# Calculated density, formation energy and volume per atom of crystals that contain sulfur

Using the unnamed code and r2SCAN+D4, we calculated the density, formation energy and volume per atom for 10 crystals that contain sulfur, and the table shows the results. Unlike the other properties, the mean atomic mass needs no calculation beyond simple arithmetic, since it comes straight from the formula.

```
crystal,structure,density (g/cm³),formation energy (eV/atom),mean atomic mass (u),volume per atom (Å³)
Bi2TeSeS,R3m,7.24,-0.35,131.32,30.14
In6Te2Se3S,Cm,5.31,-0.60,101.09,31.64
Cs6TeSF2,Fm-3m,4.39,-1.88,99.51,37.63
KAuS,Cmcm,5.53,-0.88,89.38,26.82
AgSbSeS,R3m,6.37,-0.24,85.17,22.18
CuAgAs2S2,Pmn2_1,5.11,-0.20,64.23,20.89
Zn2SeS,I-42d,4.81,-0.94,60.45,20.85
AlGaTeS2,Cc,3.78,-0.90,57.69,25.35
ZnGaCuS3,Cm,4.36,-0.84,49.14,18.72
LiGaS2,I-42d,2.97,-1.25,35.20,19.69
```

No crystal in the table exceeds the volume per atom of Cs6TeSF2, at 37.63 Å³, and none falls below that of ZnGaCuS3, at 18.72 Å³. Crystals with a larger volume per atom tend to have a higher mean atomic mass as well, though not in every case. Compare Cs6TeSF2 with Bi2TeSeS. Cs6TeSF2 has a larger volume per atom, 37.63 Å³ against 30.14 Å³, and still its mean atomic mass, at 99.51 u, is lower than that of Bi2TeSeS, at 131.32 u. The 4 crystals that contain tellurium have a mean volume per atom of 31.19 Å³, compared with 21.52 Å³ for the rest.